The table below lists the ionisation energy, electron affinity, surface energy and minimum direct gap I have calculated so far for 11 films with (010) faces that contain arsenic, using PBEsol in VASP 6.6.1.

\begin{tabular}{lrrrrrr}
\hline
crystal & crystal structure & film & ionisation energy (eV) & electron affinity (eV) & surface energy (J/m²) & minimum direct gap (eV) \\
\hline
In2SbAs(010) & Cm & 13.4 Å & 4.69 & 4.166 & 0.481 & 0.5 \\
Ga2In2SbAs3(010) & Cm & 6.3 Å & 4.86 & 4.683 & 0.553 & 0.5 \\
Al2AsN(010) & Cm & 7.1 Å & 4.47 & 3.934 & 0.560 & 0.5 \\
GaIn2As2P(010) & Cm & 8.3 Å & 5.05 & 3.925 & 0.606 & 1.1 \\
Ga2AsP(010) & Cm & 11.7 Å & 5.19 & 3.989 & 0.690 & 1.5 \\
Ga2InAsP2(010) & Imm2 & 8.0 Å & 4.95 & 4.165 & 0.717 & 1.1 \\
Al4GaAsP4(010) & Cm & 3.9 Å & 5.85 & 3.843 & 0.751 & 2.2 \\
AlGa2As2P(010) & Cm & 7.9 Å & 5.24 & 4.208 & 0.775 & 1.3 \\
Al3Ga2As3P2(010) & Cm & 5.9 Å & 5.38 & 5.105 & 0.873 & 0.6 \\
Al5InAs3P3(010) & Cm & 6.0 Å & 5.49 & 5.122 & 0.896 & 0.4 \\
Al3As2P(010) & Cc & 6.0 Å & 5.37 & 5.190 & 0.942 & 0.2 \\
\hline
\end{tabular}

- I see a general tendency for a higher ionisation energy to go with a higher surface energy.
- The trend does not hold for Al4GaAsP4(010) and Al3As2P(010). Although the ionisation energy of Al4GaAsP4(010) is higher (5.85 eV compared with 5.37 eV), its surface energy of 0.751 J/m² is lower than the 0.942 J/m² of Al3As2P(010).
- The mean ionisation energy differs between the two groups, at 5.32 eV for the 8 crystals that contain phosphorus and 4.67 eV for all others.